Crystals of two elements, calculated volumes per atom

For 11 crystals of two elements, we calculated the volumes per atom with BEEF-vdW, using VASP 6.6.1. The results are collected in the table below. The mean atomic mass is listed for reference and follows from the formula, not from any calculation.

```
crystal,volume per atom (Å³),mean atomic mass (u)
WC (WC type),10.55,97.9
AlRu (CsCl type),13.62,64.0
BAs (zinc blende),14.06,42.9
NbRh (P4/mmm),15.98,97.9
TaF3 (ReO3 type),17.87,59.5
ScS (rock salt),17.90,38.5
InPd (CsCl type),18.49,110.6
GaP (zinc blende),21.02,50.3
GaAs (zinc blende),24.14,72.3
CdS (wurtzite),26.71,72.2
GaSb (zinc blende),30.65,95.7
```

At the top of the range in volume per atom sits GaSb with 30.65 Å³, and at the bottom WC with 10.55 Å³. We see no clear connection between the volume per atom and the mean atomic mass among these crystals. Down one group (GaP 21.02 Å³, GaAs 24.14 Å³, GaSb 30.65 Å³), the volume per atom increases without exception. For the 3 entries that contain gallium, the volume per atom averages 25.27 Å³. The remaining entries average 16.90 Å³.